Energy above the bulk and layer spacing, calculated for sheets that contain antimony

This brief covers 9 sheets that contain antimony. Their energy above the bulk and layer spacing were calculated with PET-OMAD-S+D3(BJ), run in UPET.

| crystal | form | energy above the bulk (J/m²) | layer spacing (Å) |
|---|---|---|---|
| Bi3SbTe6 | 2 layers | 0.740 | 9.877 |
| Sb2Te3 | 2 layers | 0.818 | 9.770 |
| BiSb3Te4Se2 | 2 layers | 0.721 | 9.636 |
| BiSb5Te6Se3 | 2 layers | 0.714 | 9.624 |
| BiSb3Te3Se3 | 2 layers | 0.724 | 9.515 |
| SbAsTe2Se | 3 layers | 0.768 | 9.393 |
| BiSbTeSe2 | 3 layers | 0.707 | 9.367 |
| Sb2TeSeS | 3 layers | 0.708 | 9.267 |
| BiSbSe3 | 3 layers | 0.675 | 9.262 |

- The energy above the bulk and the layer spacing broadly move together: crystals with a higher energy above the bulk generally have a larger layer spacing.
- Compare SbAsTe2Se with BiSb3Te4Se2: the energy above the bulk is 0.768 J/m² against 0.721 J/m², so higher for SbAsTe2Se, while the layer spacing of SbAsTe2Se is smaller, 9.393 Å against 9.636 Å.
- Values of energy above the bulk range from 0.675 J/m² for BiSbSe3 to 0.818 J/m² for Sb2Te3.
- Of the entries, 6 contain bismuth. Their mean energy above the bulk is 0.714 J/m², compared with 0.765 J/m² for the others.